Energy above the bulk and band gap of sheets that contain bromine

This table holds calculated values of energy above the bulk and band gap for 10 sheets that contain bromine. The calculations used rev-vdW-DF2 and were run in VASP 6.6.1.

```
crystal             form  energy above the bulk (J/m²)  band gap (eV)
PdBr2           2 layers                          0.36            0.0
FeCoPBr         4 layers                          0.52            0.0
CuBr2           2 layers                          0.26            0.0
FeBr2           4 layers                          0.25            0.0
VBr3            2 layers                          0.25            0.0
Cr3CoS4Br4      2 layers                          0.28            0.0
FeNi2Br6    single layer                          0.24            0.0
In2BrCl         2 layers                          0.31            1.5
InBr3           2 layers                          0.19            2.6
PbBrF           2 layers                          0.38            2.7
```

No crystal in the table exceeds the energy above the bulk of FeCoPBr, and none falls below that of InBr3. Knowing the band gap of a crystal here says little about its energy above the bulk.